Calculated effective hole mass, volume per atom and Young's modulus of crystals that contain potassium

For 8 crystals that contain potassium, the effective hole mass, volume per atom and Young's modulus below were calculated with LDA in CP2K 2026.2.

```
crystal      structure  hole mass (mₑ)  volume per atom (Å³)  Young's modulus (GPa)
CsKTe     half-Heusler             2.4                  49.4                     12
CsKS      half-Heusler             2.1                  36.8                     14
KYMgN2           P-4m2             2.1                  20.6                     50
RbKIBr             R3m             1.1                  38.7                     21
KTlBr2           P-3m1             0.8                  33.5                     21
KInSe2          I4/mcm             0.7                  26.4                     41
KScTe2            R-3m             0.2                  30.2                     57
RbKSn2O3          R-3m             0.1                  21.0                     56
```

As a tendency, the Young's modulus is lower where the volume per atom is larger. KScTe2 breaks this tendency: its volume per atom is larger than that of KYMgN2 (30.2 Å³ against 20.6 Å³), yet its Young's modulus is higher (57 GPa against 50 GPa). KScTe2 has the highest Young's modulus in the table, 57 GPa. CsKTe has the lowest Young's modulus, 12 GPa.